Comparing point defects in crystals that contain iodine by outward shift of the neighbours, defect formation energy and maximum shift of a host atom

The table below lists the outward shift of the neighbours, defect formation energy and maximum shift of a host atom of 13 point defects in crystals that contain iodine. All values were calculated with SevenNet-0 in SevenNet.

```
crystal,crystal structure,defect,mean outward shift of neighbours (Å),defect formation energy (eV),max. shift of a host atom (Å)
FePI,Pmn2_1,"P vacancy, cell of 23 atoms",0.478,1.896,0.54
K4I3Cl,Pm-3m,"Cl vacancy, cell of 31 atoms",0.450,2.065,0.45
MgCdI4,–,"I vacancy (next to 1 Cd and 2 Mg), sheet, cell of 35 atoms",0.324,1.303,0.37
CsRbI2,R-3m,"I vacancy, cell of 27 atoms",0.300,1.710,0.36
La2C2IBr,–,"La vacancy (5-fold site), sheet, cell of 23 atoms",0.265,3.134,0.52
SrI2,Pnma,"I vacancy (3-fold site), cell of 23 atoms",0.241,-0.862,0.36
MgHf2IN3,P4/mmm,"N vacancy (6-fold site), cell of 27 atoms",0.133,3.242,0.37
LaBi2IO4,P4/mmm,"I-on-Bi antisite, cell of 32 atoms",0.090,2.836,0.10
TlI,I4/mmm,"Tl vacancy, +1% biaxial strain in the (001) plane, cell of 31 atoms",0.042,-0.711,0.07
PbIF,–,"I vacancy, sheet, cell of 23 atoms",0.015,1.628,0.19
Hf2Si2PI,P4mm,"I vacancy, cell of 23 atoms",0.009,2.573,0.03
Cs2SnI6,Fm-3m,"Sn vacancy, cell of 35 atoms",-0.102,3.998,0.23
Li4IN,R-3m,"Li vacancy (6-fold site), cell of 23 atoms",-0.239,0.595,0.62
```

The defect formation energy ranges from -0.862 eV for the I vacancy in SrI2 to 3.998 eV for the Sn vacancy in Cs2SnI6. There is no clear connection here between the outward shift of the neighbours and the defect formation energy.

The energies listed are those of neutral defects, with atoms added or removed by exchange with the pure elements.